# Calculated work function and maximum atomic spin moment of films that contain cobalt

Collected here are the work function and maximum atomic spin moment of 6 films that contain cobalt. None of the values is taken from experiment, since each was obtained in an rVV10 calculation with VASP. Before these calculations, the crystal structures had been relaxed with PBE.

| crystal | crystal structure | film | work function (eV) | max. spin moment of an atom (μB) |
|---|---|---|---|---|
| AlFeCo2(110) | P4/mmm | 8.1 Å | 4.951 | 2.809 |
| Fe3Co(010) | – | 8 Å, Co at the surface | 5.066 | 2.704 |
| Fe6CoPd(010) | – | 8 Å, Pd at the surface | 5.119 | 2.720 |
| CoCu2(0001) | – | 13 Å, Cu at the surface | 5.127 | 1.595 |
| CoCuAu(0001) | – | 13 Å, Au at the surface | 5.296 | 1.671 |
| CoPt(110) | P4/mmm | 5.7 Å | 5.328 | 2.053 |

On the whole, the maximum atomic spin moment is smaller where the work function is larger, even if not every pair of crystals follows this pattern. One pair that departs from this trend is CoPt(110) and CoCu2(0001). Although the work function of CoPt(110) is larger (5.328 eV compared with 5.127 eV), its maximum atomic spin moment of 2.053 μB is larger than the 1.595 μB found for CoCu2(0001).

For Fe6CoPd(010) the work function is 5.119 eV and for CoCu2(0001) it is 5.127 eV, so the two hardly differ, yet the maximum atomic spin moment amounts to 2.720 μB in the first case and 1.595 μB in the second. The work function of CoPt(110), 5.328 eV, is the largest in the set, whereas that of AlFeCo2(110), 4.951 eV, is the smallest.